For 11 single layers, the electron affinity and band gap listed in the table are results of calculations carried out with VASP at the HSE06 level. Structural relaxation preceded the calculations and was performed with PBE.

| crystal | electron affinity (eV) | band gap (eV) |
|---|---|---|
| Bi6TeSe3S5 | 4.95 | 1.547 |
| SiS2 | 2.75 | 4.611 |
| B4PN3 | 1.93 | 3.802 |
| LiAlCl4 | 2.60 | 6.011 |
| ZnCdF4 | 4.34 | 6.192 |
| SrCaCd2Br8 | 3.76 | 4.493 |
| MnI2 | 3.18 | 3.341 |
| FePTe3 | 4.65 | 1.152 |
| LiGaCl4 | 4.05 | 4.782 |
| AsI3 | 3.95 | 2.872 |
| LiInCl4 | 4.17 | 4.889 |

The electron affinities do not follow the band gaps in any recognisable way across these crystals. Of the crystals in the table, Bi6TeSe3S5 has the largest electron affinity, at 4.95 eV, while B4PN3 has the smallest, at 1.93 eV.